The table below covers 9 crystals of space group R3 that contain oxygen. Its columns give the volume per atom, density and formation energy. None of these values was measured. They come from PBEsol calculations in ABINIT. The mean atomic mass is not a calculated result. It follows from the formula.

| crystal | volume per atom (Å³) | density (g/cm³) | mean atomic mass (u) | formation energy (eV/atom) |
|---|---|---|---|---|
| LiHf2BiO6 | 12.78 | 8.7 | 66.9 | -2.732 |
| ScAl2GaO6 | 9.54 | 4.6 | 26.5 | -2.915 |
| LuAl2InO6 | 10.13 | 7.2 | 44.0 | -2.824 |
| Li2HfTeO6 | 10.63 | 6.5 | 41.6 | -2.172 |
| Li2NbVO6 | 9.92 | 4.2 | 25.4 | -2.492 |
| LuAlGa2O6 | 10.29 | 7.1 | 43.7 | -2.594 |
| LiHfTiBiO6 | 12.08 | 7.4 | 53.8 | -2.613 |
| LuAl2GaO6 | 9.91 | 6.6 | 39.5 | -2.883 |
| Al2GaInO6 | 9.79 | 5.7 | 33.5 | -2.404 |

Of all crystals here, LiHf2BiO6 has the largest volume per atom: 12.78 Å³. ScAl2GaO6 has the smallest volume per atom: 9.54 Å³. Crystals with a higher mean atomic mass tend to have a larger volume per atom as well. Take LuAl2InO6 and Li2HfTeO6. The mean atomic mass of LuAl2InO6 is higher, 44.0 u against 41.6 u. But its volume per atom is smaller, 10.13 Å³ against 10.63 Å³. The 3 crystals that contain hafnium have a mean volume per atom of 11.83 Å³. For the others the mean is 9.93 Å³.

Some of these crystals exist only on paper. Calculations of this kind cannot show which of them can be made.